### Product of resistivity and mean free path and lattice parameter a of crystals of space group Imm2

This report covers 7 crystals of space group Imm2. Their product of resistivity and mean free path and lattice parameter a were obtained from PBE calculations carried out with VASP. We list the mean atomic mass as well, but it is fixed by the formula and not computed in these runs.

```
crystal   resistivity × mean free path (×10⁻¹⁶ Ω m²)  mean atomic mass (u)  a (Å)
Ru3Os                                           5.24                123.36  2.729
HfTaWC3                                         9.15                 96.55  3.168
ZrHf2CN2                                        9.53                 81.37  3.250
LiAg3                                           9.81                 82.64  2.940
MgAg3                                          10.13                 86.98  3.068
TaAl3                                          11.54                 65.47  2.913
Ti3Ag                                          13.08                 62.87  2.930
```

Most crystals with a higher mean atomic mass show a smaller product of resistivity and mean free path, but this holds as a tendency rather than a rule. An example that breaks the trend is MgAg3, which has a higher mean atomic mass than ZrHf2CN2 (86.98 u and 81.37 u) but a product of resistivity and mean free path that is larger (10.13 ×10⁻¹⁶ Ω m² and 9.53 ×10⁻¹⁶ Ω m²).